This entry gives the calculated Young's modulus and volume per atom for 7 crystals that contain iridium, obtained with PET-MAD-S 1.6 in UPET.

```
crystal,structure,Young's modulus (GPa),volume per atom (Å³)
BaIn2AgIr,I4mm,57,25.11
AgIrTe4,P2_1/c,67,25.89
InIrBi,half-Heusler,89,23.12
Ti6AuIr,Pm-3,133,16.15
Al3Ir,Cu3Au type,161,14.21
AlCdIr4B4,C2/m,198,11.88
IrWO6,P4/mmm,301,13.44
```

Crystals with a higher Young's modulus tend to have a smaller volume per atom, though not in every case. One exception involves AgIrTe4 and BaIn2AgIr. The Young's modulus of AgIrTe4 (67 GPa) exceeds that of BaIn2AgIr (57 GPa), while its volume per atom (25.89 Å³) is larger than that of BaIn2AgIr (25.11 Å³). IrWO6 shows the highest Young's modulus in the table, at 301 GPa, while BaIn2AgIr shows the lowest Young's modulus, at 57 GPa.